### Formation energy and volume per atom for a set of crystals that contain zinc

The table below lists the calculated formation energy and volume per atom of 15 crystals that contain zinc, obtained with OFR2 in VASP. Keep in mind that the mean atomic mass follows from the formula alone.

```json
[
  {"crystal": "MgZnTe2 (P-31m)", "mean atomic mass (u)": 86, "formation energy (eV/atom)": -0.52, "volume per atom (Å³)": 24.293},
  {"crystal": "HfZn3AlGa2 (C2/m)", "mean atomic mass (u)": 77, "formation energy (eV/atom)": -0.18, "volume per atom (Å³)": 17.390},
  {"crystal": "Zn3BN3 (P4/mmm)", "mean atomic mass (u)": 36, "formation energy (eV/atom)": -0.12, "volume per atom (Å³)": 10.354},
  {"crystal": "Mg2Zn2CdSe5 (I-4m2)", "mean atomic mass (u)": 69, "formation energy (eV/atom)": -0.95, "volume per atom (Å³)": 24.793},
  {"crystal": "HfZn3Ga3 (R-3m)", "mean atomic mass (u)": 83, "formation energy (eV/atom)": -0.19, "volume per atom (Å³)": 17.340},
  {"crystal": "Zn2HgTe3 (I2_12_12_1)", "mean atomic mass (u)": 119, "formation energy (eV/atom)": -0.26, "volume per atom (Å³)": 27.037},
  {"crystal": "Zr2TiZn (P4/mmm)", "mean atomic mass (u)": 74, "formation energy (eV/atom)": -0.12, "volume per atom (Å³)": 19.108},
  {"crystal": "Zn6SeS5 (P3m1)", "mean atomic mass (u)": 53, "formation energy (eV/atom)": -0.87, "volume per atom (Å³)": 19.784},
  {"crystal": "Zn3Sn (Cu3Au type)", "mean atomic mass (u)": 79, "formation energy (eV/atom)": 0.18, "volume per atom (Å³)": 17.310},
  {"crystal": "Zn2Si (antifluorite)", "mean atomic mass (u)": 53, "formation energy (eV/atom)": 0.12, "volume per atom (Å³)": 16.368},
  {"crystal": "Mg5ZnTe6 (P-31m)", "mean atomic mass (u)": 79, "formation energy (eV/atom)": -0.78, "volume per atom (Å³)": 25.083},
  {"crystal": "Mg2Zn2CdTe5 (I-4m2)", "mean atomic mass (u)": 93, "formation energy (eV/atom)": -0.65, "volume per atom (Å³)": 31.020},
  {"crystal": "MgZn5Te6 (P-31m)", "mean atomic mass (u)": 93, "formation energy (eV/atom)": -0.29, "volume per atom (Å³)": 23.499},
  {"crystal": "ZnCN2 (R-3m)", "mean atomic mass (u)": 26, "formation energy (eV/atom)": -0.09, "volume per atom (Å³)": 10.537},
  {"crystal": "BaZn2Ni (R3m)", "mean atomic mass (u)": 82, "formation energy (eV/atom)": -0.21, "volume per atom (Å³)": 21.817}
]
```

If the rows are compared pairwise, the one with the higher formation energy usually has the smaller volume per atom. Zn2HgTe3 runs against this trend. Its formation energy is higher than that of Zn6SeS5 (-0.26 eV/atom against -0.87 eV/atom), yet its volume per atom is larger (27.037 Å³ against 19.784 Å³). Among the crystals, 5 contain magnesium. Their mean formation energy is -0.64 eV/atom, while that of the others is -0.17 eV/atom.